## Calculated elastic constant C11, elastic constant C12 and formation energy of crystals of space group P-6m2

Calculations with PET-OMAD-S, performed in UPET 0.3.1, provide the elastic constant C11, elastic constant C12 and formation energy of 8 crystals of space group P-6m2, which are shown in the table.

| crystal | C11 (GPa) | C12 (GPa) | formation energy (eV/atom) |
|---|---|---|---|
| ZrTaN2 | 490.90 | 163.6 | -1.65 |
| TaNb4P5 | 244.19 | 108.1 | -1.08 |
| TiNb4AlC2 | 279.84 | 105.6 | -0.47 |
| ScTi6V | 169.97 | 72.9 | 0.11 |
| AlGaPN | 113.29 | 165.0 | 0.01 |
| InCuPd2 | 141.86 | 107.0 | -0.14 |
| ZrTiSi2 | 178.83 | 95.9 | -0.71 |
| TaNb4CN4 | 508.30 | 168.1 | -1.16 |

Among the crystals in the table, ScTi6V has the highest formation energy, at 0.11 eV/atom, and ZrTaN2 the lowest, at -1.65 eV/atom. The elastic constant C11 and the formation energy tend to move in opposite directions: most crystals with a higher elastic constant C11 have a lower formation energy.

Not every pair follows this rule. With 279.84 GPa against 244.19 GPa, TiNb4AlC2 has a higher elastic constant C11 than TaNb4P5, but its formation energy is higher: -0.47 eV/atom compared with -1.08 eV/atom. Grouping the table shows a difference in formation energy: a mean of -1.30 eV/atom for the 3 crystals that contain tantalum, and -0.24 eV/atom for the rest.